Table of formation energy and net spin moment per atom for crystals that contain aluminium

Using CP2K with PBE, I obtained formation energy and net spin moment per atom for 8 crystals that contain aluminium. These are listed in the table. The mean atomic mass is given by the formula and was not part of the calculations.

```
crystal             formation energy (eV/atom)  mean atomic mass (u)  net moment per atom (μB)
MnAlCoCu (P4mm)                          -0.21                 51.10                       1.2
La2AlFeO6 (R-3)                          -2.80                 45.66                       0.5
AlFe (CsCl type)                         -0.26                 41.41                       0.4
MnAl4HgSe8 (F-43m)                       -0.73                 71.09                       0.4
VAl3O6 (R3)                              -2.77                 22.79                       0.2
Al2CuO4 (spinel)                         -2.25                 25.93                       0.1
Al5Co2Cu3 (P4/mmm)                       -0.32                 44.34                       0.1
Zr2TiAl (R-3m)                           -0.18                 64.32                       0.0
```

I see no clear relation between the formation energy and the net spin moment per atom in this table.